### On the density and mean nearest-neighbour distance of crystals of space group Immm

For 8 crystals of space group Immm, the table gives the density and mean nearest-neighbour distance as calculated with PBEsol in VASP 6.6.1. Unlike the other columns, the mean atomic mass is taken from the formula, not from the calculations.

| crystal | density (g/cm³) | mean nearest-neighbour distance (Å) | mean atomic mass (u) |
|---|---|---|---|
| ScAl2N3 | 4.168 | 2.04 | 23.5 |
| Zn2CdO3 | 7.392 | 2.13 | 48.5 |
| Ni2IrSi6 | 6.433 | 2.34 | 53.1 |
| CoPt2Si6 | 7.770 | 2.35 | 68.6 |
| Ni4Rh | 10.069 | 2.44 | 67.5 |
| Sr2Hf2SiCl5 | 5.207 | 2.66 | 73.8 |
| Pd3Ir2 | 16.367 | 2.68 | 140.7 |
| YSe | 6.049 | 2.84 | 83.9 |

The mean nearest-neighbour distance ranges from 2.04 Å for ScAl2N3 to 2.84 Å for YSe. The mean atomic mass and the mean nearest-neighbour distance mostly rise together: crystals with a higher mean atomic mass usually show a larger mean nearest-neighbour distance. Compare CoPt2Si6 and Ni4Rh: the first has the higher mean atomic mass, 68.6 u against 67.5 u, but its mean nearest-neighbour distance is smaller, 2.35 Å against 2.44 Å.